The table below gives the maximum zone-centre phonon frequency without LO shift, formation energy and Young's modulus of 10 crystals that contain oxygen, all calculated with PBE in the unnamed plane-wave code.

```
crystal            max. phonon at Γ, no LO shift (cm⁻¹)  formation energy (eV/atom)  Young's modulus (GPa)
AuB3O6 (C2)                                     1469.91                      -1.671                  76.05
CsLiCrO4 (F-43m)                                 913.88                      -2.089                  32.75
Li2TaVO6 (R-3)                                   855.23                      -2.433                 240.02
HfVO4 (I4_1md)                                   776.28                      -2.819                 252.45
Al2InCuO4 (P-6m2)                                758.39                      -2.078                 211.54
SrCaSn2O6 (Pmm2)                                 723.65                      -2.109                 165.10
AlInO3 (R32)                                     649.25                      -2.165                 218.27
BaSrIn2O5 (Cc)                                   617.33                      -2.068                 104.89
MgZn2Cd3O6 (P3m1)                                573.66                      -1.365                  71.43
YInO3 (R32)                                      560.50                      -2.500                 151.33
```

Of all the crystals here, MgZn2Cd3O6 has the highest formation energy (-1.365 eV/atom) and HfVO4 the lowest (-2.819 eV/atom). Broadly, the higher the Young's modulus, the lower the formation energy, though the rule is not strict. AuB3O6 has a higher Young's modulus than CsLiCrO4 (76.05 GPa against 32.75 GPa), but its formation energy, -1.671 eV/atom, is higher than that of CsLiCrO4, -2.089 eV/atom.